Calculated band gaps of crystals that contain selenium

For 6 crystals that contain selenium, the table gives the band gaps as calculated with rev-vdW-DF2 in CP2K 2026.2. All crystal structures were relaxed beforehand with HSE06+D3. The mean atomic mass follows from the formula and is not a calculated result.

| crystal | band gap (eV) | mean atomic mass (u) |
|---|---|---|
| HfSe3 (P2_1/m) | 0.324 | 104 |
| ZrHf3Se12 (Cm) | 0.351 | 98 |
| ZrHfSe6 (P-1) | 0.371 | 93 |
| Zr3HfSe12 (Cm) | 0.387 | 87 |
| ZrSe3 (P2_1/m) | 0.403 | 82 |
| Se2C (Pnma) | 2.343 | 57 |

Without exception, the sequence in band gap runs opposite to the sequence in mean atomic mass. Of all entries, Se2C has the largest band gap and HfSe3 the smallest band gap, with 2.343 eV and 0.324 eV.